**Crystals of space group Imm2: band gaps**

Tabulated are calculated band gaps (r2SCAN+D4, VASP 6.6.1) for 13 crystals of space group Imm2. Before these calculations, each structure was relaxed with r2SCAN. Mean atomic masses derive from the chemical formulas, not from the calculations.

<table>
<tr><th>crystal</th><th>mean atomic mass (u)</th><th>band gap (eV)</th></tr>
<tr><td>Al2GaBi3</td><td>125</td><td>0.0</td></tr>
<tr><td>AlIn2SbP2</td><td>73</td><td>0.7</td></tr>
<tr><td>Zn5Te2Se3</td><td>82</td><td>1.3</td></tr>
<tr><td>In3As2N</td><td>85</td><td>0.0</td></tr>
<tr><td>In2BSb3</td><td>101</td><td>0.0</td></tr>
<tr><td>Ga3Sb2As</td><td>88</td><td>0.3</td></tr>
<tr><td>Ga3As2N</td><td>62</td><td>0.0</td></tr>
<tr><td>AlIn4Sb5</td><td>110</td><td>0.4</td></tr>
<tr><td>AlGa2As3</td><td>65</td><td>1.5</td></tr>
<tr><td>Mg2Zn3O5</td><td>32</td><td>2.1</td></tr>
<tr><td>Mg2Cd3O5</td><td>47</td><td>1.1</td></tr>
<tr><td>AlGaCu2O4</td><td>36</td><td>1.8</td></tr>
<tr><td>Mg2Zn2CdO5</td><td>37</td><td>1.6</td></tr>
</table>

A higher mean atomic mass tends to go with a smaller band gap. An exception is AlIn4Sb5: its mean atomic mass is higher than that of Ga3As2N (110 u against 62 u), yet its band gap is larger (0.4 eV against 0.0 eV). A mean band gap of 1.7 eV holds for the 4 crystals that contain oxygen, compared with 0.5 eV for the others.